Maximum zone-centre phonon frequency without LO shift, isotopically pure lattice thermal conductivity at 300 K and effective electron mass of crystals of space group R3m

The table lists maximum zone-centre phonon frequency without LO shift, isotopically pure lattice thermal conductivity at 300 K and effective electron mass for 10 crystals of space group R3m, calculated with r2SCAN in the unnamed plane-wave code.

```
crystal	max. phonon at Γ, no LO shift (cm⁻¹)	lattice thermal conductivity at 300 K, single isotopes (W/(m K))	electron mass (mₑ)
Zn5Cd2Te7	195.8	5.5	0.108
Al7Sb2As4P	437.5	36.2	0.349
AlGa4N5	795.1	144.0	0.200
In5As3P2	325.0	27.2	0.030
MgCd4Te3Se2	300.6	4.0	0.110
AlIn4N5	761.2	47.6	0.049
Ga3In2N5	717.3	57.6	0.087
Zn2Cd3Te5	185.1	4.1	0.098
Al7As6P	447.8	62.4	0.322
YSc3InN5	638.1	10.5	0.392
```

On the whole, maximum zone-centre phonon frequency without LO shift and isotopically pure lattice thermal conductivity at 300 K rise together in this table: where the maximum zone-centre phonon frequency without LO shift is higher, the isotopically pure lattice thermal conductivity at 300 K is mostly higher too. A departure from this pattern is seen for AlIn4N5 and Al7As6P. Their maximum zone-centre phonon frequencies without LO shift are 761.2 cm⁻¹ and 447.8 cm⁻¹, so AlIn4N5 has the higher maximum zone-centre phonon frequency without LO shift, but the isotopically pure lattice thermal conductivities at 300 K are 47.6 W/(m K) and 62.4 W/(m K), so the isotopically pure lattice thermal conductivity at 300 K of AlIn4N5 is lower. The mean isotopically pure lattice thermal conductivity at 300 K is 72.5 W/(m K) for the 4 crystals that contain aluminium and 18.1 W/(m K) for all other entries. Calculations of this kind do not show whether all of these crystals can be made, and some of them exist only on paper.